The following table covers 9 films with (100) faces. It shows their calculated net spin moment per atom and density of states near the Fermi level, obtained with PBEsol in VASP.

| crystal | crystal structure | film | net moment per atom (μB) | DOS within 0.2 eV of the Fermi level (states/eV per atom) |
|---|---|---|---|---|
| TiVO4(100) | I-4m2 | 5.6 Å | 0.125 | 0.33 |
| ZrCoH3(100) | Cmcm | 3.5 Å | 0.226 | 0.43 |
| CdCoAs(100) | P4/nmm | 8.0 Å | 0.000 | 0.61 |
| V2Ga4In(100) | – | 9 Å, In at the surface | 0.158 | 0.67 |
| MgMnGe(100) | P4/nmm | 5.7 Å | 0.804 | 0.69 |
| GaFe2N(100) | P2_1 | 8.1 Å | 0.560 | 0.69 |
| Mn2CuSn(100) | Ama2 | 8.6 Å | 1.395 | 0.79 |
| MnCoAs(100) | Pmm2 | 5.3 Å | 1.426 | 0.87 |
| Fe3Co4Ni6Pt2(100) | – | 11 Å, Pt at the surface | 1.276 | 1.18 |

- For the net spin moment per atom, the two ends of the range are MnCoAs(100) and CdCoAs(100). MnCoAs(100) sits at the top with 1.426 μB, and CdCoAs(100) sits at the bottom with 0.000 μB.
- The density of states near the Fermi level and the net spin moment per atom tend to move together. A crystal with a higher density of states near the Fermi level usually has a larger net spin moment per atom as well.
- CdCoAs(100) and TiVO4(100) go against this tendency. CdCoAs(100) has the higher density of states near the Fermi level of the two (0.61 states/eV per atom and 0.33 states/eV per atom), but its net spin moment per atom of 0.000 μB is smaller than that of TiVO4(100), which is 0.125 μB.
- For the net spin moment per atom, a mean of 1.208 μB holds for the 3 crystals that contain manganese, and a mean of 0.391 μB for the others.